Electron affinity, ionisation energy and minimum direct gap of films with (100) faces

The table lists the electron affinity, ionisation energy and minimum direct gap of 13 films with (100) faces. All values were calculated with PBEsol in GPAW. The structures used here come from an earlier relaxation with r2SCAN.

| crystal | crystal structure | film | electron affinity (eV) | ionisation energy (eV) | minimum direct gap (eV) |
|---|---|---|---|---|---|
| KCdSb(100) | P4/nmm | 19.2 Å | 2.9 | 3.20 | 0.254 |
| GaIn2SbAs2(100) | Imm2 | 8.6 Å | 3.8 | 4.80 | 1.007 |
| GaAlAs2(100) | Pmn2_1 | 8.0 Å | 4.0 | 5.12 | 1.160 |
| AlInAsP(100) | Pmn2_1 | 6.1 Å | 4.7 | 5.34 | 0.728 |
| B3P2N(100) | Imm2 | 7.5 Å | 4.6 | 5.46 | 1.140 |
| NaNO2(100) | Imm2 | 3.5 Å | 2.9 | 5.70 | 2.968 |
| Cd3Se2S(100) | Imm2 | 6.5 Å | 4.2 | 5.75 | 1.588 |
| InTlS2(100) | I4/mcm | 11.6 Å | 4.8 | 5.81 | 0.984 |
| ZrHfS4(100) | I-4m2 | 10.1 Å | 5.2 | 6.11 | 1.342 |
| Li2GeO3(100) | Cmc2_1 | 9.7 Å | 2.3 | 6.12 | 3.885 |
| PbHBrO(100) | Pnma | 10.9 Å | 3.6 | 6.30 | 2.858 |
| Zn2CdS3(100) | Cmc2_1 | 5.9 Å | 3.8 | 6.46 | 2.619 |
| SiO2(100) | rutile | 8.4 Å | 3.8 | 8.46 | 4.680 |

As a rule, a larger minimum direct gap goes with a higher ionisation energy in this table. Compare GaAlAs2(100) with InTlS2(100). GaAlAs2(100) has a minimum direct gap of 1.160 eV, InTlS2(100) one of 0.984 eV. Still, GaAlAs2(100) has a lower ionisation energy, with 5.12 eV against 5.81 eV. NaNO2(100) and ZrHfS4(100) are another exception. NaNO2(100) has the larger minimum direct gap, with 2.968 eV against 1.342 eV. Yet its ionisation energy of 5.70 eV is lower than that of ZrHfS4(100), which is 6.11 eV. The minimum direct gap ranges from 0.254 eV for KCdSb(100) to 4.680 eV for SiO2(100).